A table of band gap, formation energy and lattice parameter a for crystals of space group P-62m that contain sulfur

This table gives calculated values of band gap, formation energy and lattice parameter a for 6 crystals of space group P-62m that contain sulfur. The calculations were done with PBEsol in SIESTA 5.4.2.

```
crystal,band gap (eV),formation energy (eV/atom),a (Å)
CaMgCuS3,0.0,-1.121,6.256
Al3CuTe2S3,0.0,-0.363,8.814
In3CuTe2S3,0.0,-0.125,9.354
Sc3CuTe2S3,0.7,-0.986,9.037
KS,1.3,-1.073,8.509
Lu3CuTe2S3,1.4,-0.988,9.299
```

The lattice parameter a ranges from 6.256 Å for CaMgCuS3 up to 9.354 Å for In3CuTe2S3. The formation energy and the lattice parameter a tend to rise together in this table, although not without exception. Compare Al3CuTe2S3 with Lu3CuTe2S3. Although Al3CuTe2S3 has the higher formation energy of the two (-0.363 eV/atom and -0.988 eV/atom), its lattice parameter a of 8.814 Å is smaller than the 9.299 Å of Lu3CuTe2S3.